**A table of longitudinal speed of sound, maximum zone-centre phonon frequency without LO shift, Debye temperature and mean nearest-neighbour distance for crystals of space group Cm that contain phosphorus**

This table gathers calculated values of longitudinal speed of sound, maximum zone-centre phonon frequency without LO shift, Debye temperature and mean nearest-neighbour distance for 9 crystals of space group Cm that contain phosphorus. The calculations used MACE-MPA-0 and were run in MACE.

\begin{tabular}{lrrrr}
\hline
crystal & longitudinal speed of sound (km/s) & max. phonon at Γ, no LO shift (cm⁻¹) & elastic Debye temperature (K) & mean nearest-neighbour distance (Å) \\
\hline
Al5GaP3N3 & 7.307 & 604 & 503.41 & 2.0699 \\
Al2GaIn2P5 & 6.035 & 415 & 377.32 & 2.4241 \\
Al12BiSb4AsP6 & 5.471 & 415 & 324.05 & 2.4465 \\
AlGa2In3P6 & 5.541 & 402 & 345.02 & 2.4528 \\
Al3In2As4P & 5.057 & 404 & 298.59 & 2.4712 \\
Zr2Hf4P5C & 5.363 & 427 & 400.13 & 2.4832 \\
Nb2AsP3 & 6.706 & 343 & 471.20 & 2.4984 \\
AlIn5As2P4 & 4.788 & 388 & 276.48 & 2.5141 \\
GaIn5As5P & 4.123 & 302 & 237.17 & 2.5936 \\
\hline
\end{tabular}

At the two ends of the longitudinal speed of sound range sit Al5GaP3N3, with 7.307 km/s, and GaIn5As5P, with 4.123 km/s. As a general tendency, the Debye temperature is higher in crystals whose longitudinal speed of sound is higher. AlGa2In3P6 and Zr2Hf4P5C go against this trend: AlGa2In3P6 has the higher longitudinal speed of sound of the two (5.541 km/s against 5.363 km/s), yet its Debye temperature is lower (345.02 K against 400.13 K). On average, the longitudinal speed of sound is 5.109 km/s for the 5 crystals that contain indium and 6.212 km/s for the others.